The following table covers 7 films with (11-20) faces and gives their mean nearest-neighbour distance, band gap and work function as calculated with WC in SIESTA.

```
crystal         crystal structure   film  mean nearest-neighbour distance (Å)  band gap (eV)  work function (eV)
NiRu(11-20)                  R-3m  5.2 Å                                2.450            0.0               4.276
GaInBi2(11-20)               R-3m  8.5 Å                                2.988            0.0               4.157
Al2NiAg(11-20)               R-3m  8.4 Å                                2.504            0.0               4.119
MnBi(11-20)             NiAs type  6.3 Å                                2.813            0.0               4.061
Bi(11-20)                    R-3m  9.2 Å                                3.055            0.0               3.900
Si3C(11-20)                   R3m  6.6 Å                                2.001            0.0               4.708
CuBi(11-20)             NiAs type  8.8 Å                                2.637            0.0               4.171
```

- Bi(11-20) has the largest mean nearest-neighbour distance in the table, at 3.055 Å, and Si3C(11-20) the smallest, at 2.001 Å.
- In general, where the work function is larger, the mean nearest-neighbour distance is smaller.
- Compare GaInBi2(11-20) and Al2NiAg(11-20). The work function of GaInBi2(11-20) is larger, 4.157 eV against 4.119 eV, yet its mean nearest-neighbour distance of 2.988 Å is larger than the 2.504 Å of Al2NiAg(11-20).